**Crystals that contain manganese: net spin moment per atom and formation energy**

Calculations with PBE in Quantum ESPRESSO gave the net spin moment per atom and formation energy listed here. The table holds 8 crystals that contain manganese.

| crystal | structure | net moment per atom (μB) | formation energy (eV/atom) |
|---|---|---|---|
| Mn2InCuTe4 | I-42m | 0.0 | −0.2076 |
| SrMnNO2 | P4/mmm | 0.4 | −1.4658 |
| Sr2MnFeO6 | P4/mmm | 0.7 | −2.1070 |
| Mn2CdSnO6 | R3 | 0.8 | −1.4464 |
| Mn2SbAsO6 | R3m | 0.8 | −1.3572 |
| YMn2O4 | I4_1/a | 1.0 | −2.3236 |
| Mn2ZnCdTe4 | Pm | 1.2 | −0.2665 |
| MnFe4Ni11 | Cm | 1.3 | −0.0634 |

MnFe4Ni11 has the largest net spin moment per atom, at 1.3 μB. Mn2InCuTe4 has the smallest, at 0.0 μB. There is no clear link between formation energy and net spin moment per atom in these data.